Using PBE as implemented in GPAW 26.7.0, the defect formation energy and maximum gap near the Fermi level of 9 cadmium vacancies in crystals that contain tellurium were calculated. The results are shown below.

| crystal | crystal structure | defect | defect formation energy (eV) | max. gap near the Fermi level (eV) |
|---|---|---|---|---|
| Cd4Te2SeS | P3m1 | Cd vacancy (next to 4 Te), cell of 31 atoms | 2.253 | 0.3 |
| Cd2TeSe | R3m | Cd vacancy (next to 1 Se and 3 Te), cell of 31 atoms | 2.566 | 0.3 |
| Zn2Cd2TeS3 | Pmm2 | Cd vacancy (next to 2 S and 2 Te), cell of 31 atoms | 1.891 | 0.4 |
| Cd3TeSeS | P3m1 | Cd vacancy (next to 3 Se and 1 Te), cell of 23 atoms | 2.726 | 0.6 |
| CdTe | zinc blende | Cd vacancy, cell of 31 atoms | 2.496 | 0.7 |
| ZnCdTe2 | R3m | Cd vacancy, cell of 27 atoms | 2.430 | 0.7 |
| MgCd4Te4S | Cm | Cd vacancy (site 4 of 4), cell of 29 atoms | 2.780 | 0.9 |
| Zn2CdTe3 | Cm | Cd vacancy (site 1 of 2), cell of 35 atoms | 2.289 | 0.9 |
| Ga2CdTe4 | I-4 | Cd vacancy, cell of 34 atoms | 2.262 | 1.0 |

The maximum gap near the Fermi level does not follow the defect formation energy in any clear way here.

Defect energies are for neutral defects, with atoms exchanged with the pure elements.